## Crystals that contain oxygen: density and band gap

The table below holds 9 crystals that contain oxygen. Its columns give the density and band gap. The values come from calculations with PBE in SIESTA 5.4.2.

```
crystal             density (g/cm³)  band gap (eV)
MgO (zinc blende)             2.688            3.3
K3AuO (Pm-3m)                 3.693            0.5
NbPO4 (Cmcm)                  4.621            0.0
WMo2O9 (Cmmm)                 4.706            0.0
BaSrCu2O4 (Amm2)              5.430            0.0
ZrHfGe2O8 (P2)                5.839            3.0
TaNbO5 (Pmn2_1)               5.901            2.0
W3TeO12 (Amm2)                6.304            0.9
BaRu2PbO6 (P4/nbm)            8.191            0.0
```

The density and the band gap show no clear relation in this table. The density is highest for BaRu2PbO6 (8.191 g/cm³). It is lowest for MgO (2.688 g/cm³).

One known trend applies. PBE usually overestimates volumes slightly, so it underestimates densities slightly.